**Maximum shift of a host atom and outward shift of the neighbours of point defects in crystals that contain magnesium**

The following table gives calculated values of maximum shift of a host atom and outward shift of the neighbours for 9 point defects in crystals that contain magnesium. All calculations used MACE-MPA-0 and were run in MACE 0.3.16.

| crystal | crystal structure | defect | max. shift of a host atom (Å) | mean outward shift of neighbours (Å) |
|---|---|---|---|---|
| MgPb2Te2Se | P3m1 | Pb vacancy (next to 6 Te), cell of 23 atoms | 0.174 | −0.031 |
| Mg4TeSe2S | Cm | S-on-Te antisite, cell of 32 atoms | 0.259 | −0.252 |
| MgZn2O3 | Pmm2 | O vacancy (site 2 of 4), cell of 23 atoms | 0.307 | −0.170 |
| Na2MgSn | P6_3/mmc | Mg vacancy, +1.5% biaxial strain in the (0001) plane, cell of 31 atoms | 0.242 | 0.085 |
| Li2Mg4NiPt | R-3m | Pt-on-Mg antisite (next to 4 Li, 1 Ni and 3 Pt), cell of 32 atoms | 0.271 | −0.056 |
| MgZn4O5 | I-4 | Mg-on-Zn antisite, cell of 30 atoms | 0.025 | −0.019 |
| MgV2O6 | C2/m | O vacancy (5-fold site), cell of 26 atoms | 0.328 | −0.062 |
| Mg6ZnS7 | R-3m | S vacancy (site 3 of 4), cell of 41 atoms | 0.117 | 0.115 |
| MgZn3O4 | Pm-3m | Mg-on-Zn antisite, cell of 32 atoms | 0.027 | −0.024 |

Crystals with a larger outward shift of the neighbours tend to have a smaller maximum shift of a host atom. Compare the Mg vacancy in Na2MgSn and the Mg-on-Zn antisite in MgZn3O4: the outward shift of the neighbours is 0.085 Å for the Mg vacancy in Na2MgSn and −0.024 Å for the Mg-on-Zn antisite in MgZn3O4, so the Mg vacancy in Na2MgSn has the larger outward shift of the neighbours. Its maximum shift of a host atom, however, is larger: 0.242 Å against 0.027 Å. The tendency fails for the O vacancy in MgV2O6 and the S-on-Te antisite in Mg4TeSe2S too. Although the outward shift of the neighbours of the O vacancy in MgV2O6, −0.062 Å, is larger than that of the S-on-Te antisite in Mg4TeSe2S, −0.252 Å, the maximum shift of a host atom of the O vacancy in MgV2O6, 0.328 Å, is larger than that of the S-on-Te antisite in Mg4TeSe2S, 0.259 Å. The mean maximum shift of a host atom is 0.119 Å over the 4 crystals that contain zinc and 0.255 Å over the rest. The largest maximum shift of a host atom in the table belongs to the O vacancy in MgV2O6, with 0.328 Å. The smallest belongs to the Mg-on-Zn antisite in MgZn4O5, with 0.025 Å.